### Calculated defect formation energy and maximum shift of a host atom of point defects in crystals that contain niobium

For 13 point defects in crystals that contain niobium, I computed the defect formation energy and maximum shift of a host atom with MACE 0.3.16 at the MACE-MPA-0 level, and the results are collected in the following table.

| crystal | crystal structure | defect | defect formation energy (eV) | max. shift of a host atom (Å) |
|---|---|---|---|---|
| TaNbP2 | Cm | Ta interstitial, cell of 37 atoms | 5.032 | 1.60 |
| BaSrNb2O6 | Fm-3m | O interstitial, cell of 31 atoms | -1.927 | 1.08 |
| ZrNbO4 | P-4m2 | Zr-on-Nb antisite, cell of 24 atoms | -3.730 | 0.31 |
| Nb3Ga2 | P4/mbm | Nb vacancy (6-fold site), cell of 29 atoms | 1.815 | 0.30 |
| Ta2NbWC4 | P3m1 | W vacancy, cell of 31 atoms | 3.073 | 0.22 |
| Nb3Ge | Pm-3n | Nb vacancy, cell of 31 atoms | 1.694 | 0.16 |
| NbCr2 | cubic Laves | Nb-on-Cr antisite, cell of 24 atoms | 0.815 | 0.10 |
| Nb4AsP3 | C2 | P vacancy (site 1 of 2), cell of 31 atoms | 3.434 | 0.06 |
| NbN | WC type | H interstitial, −0.8% biaxial strain in the (0001) plane, cell of 37 atoms | 0.617 | 0.05 |
| TaNbC2 | P-6m2 | Nb-on-Ta antisite, cell of 32 atoms | 0.084 | 0.03 |
| TaNb3N4 | C2 | Ta-on-Nb antisite (site 2 of 2), cell of 32 atoms | -0.037 | 0.02 |
| NbW2Mo2 | I4mm | W vacancy (8-fold site), cell of 24 atoms | 3.569 | 0.02 |
| Nb3S4 | P6_3/m | He interstitial, cell of 29 atoms | -0.234 | 0.00 |

The maximum shift of a host atom does not follow the defect formation energy in any evident way here. The maximum shift of a host atom ranges from 0.00 Å for the He interstitial in Nb3S4 to 1.60 Å for the Ta interstitial in TaNbP2. The energies listed are those of neutral defects, where atoms are exchanged with the pure elements.